Runs in FLEUR with PBE gave the minimum direct gaps of the 9 crystals that contain aluminium listed in the table. The calculations started from structures already relaxed with PBEsol. The mean atomic mass in the table was not calculated in these runs. It follows from the formula.

| crystal | mean atomic mass (u) | minimum direct gap (eV) |
|---|---|---|
| ScAlMgO4 (R3m) | 22.9 | 4.43 |
| Al2GaN3 (I-4m2) | 27.6 | 3.22 |
| AlAgO2 (R-3m) | 41.7 | 2.93 |
| Cs2NaAlH6 (Fm-3m) | 32.2 | 2.76 |
| ScAl2InN4 (P4/mmm) | 33.7 | 1.04 |
| Al2PbTe4 (I422) | 110.2 | 0.98 |
| AlB3P2N2 (P3m1) | 18.7 | 0.74 |
| Al2PN (Pmc2_1) | 24.7 | 0.71 |
| AlGa2Sb3 (I-4m2) | 88.6 | 0.42 |

Comparing the mean atomic mass with the minimum direct gap gave no clear pattern for this set. The largest minimum direct gap in the table was found for ScAlMgO4, at 4.43 eV. The smallest minimum direct gap was that of AlGa2Sb3, at 0.42 eV.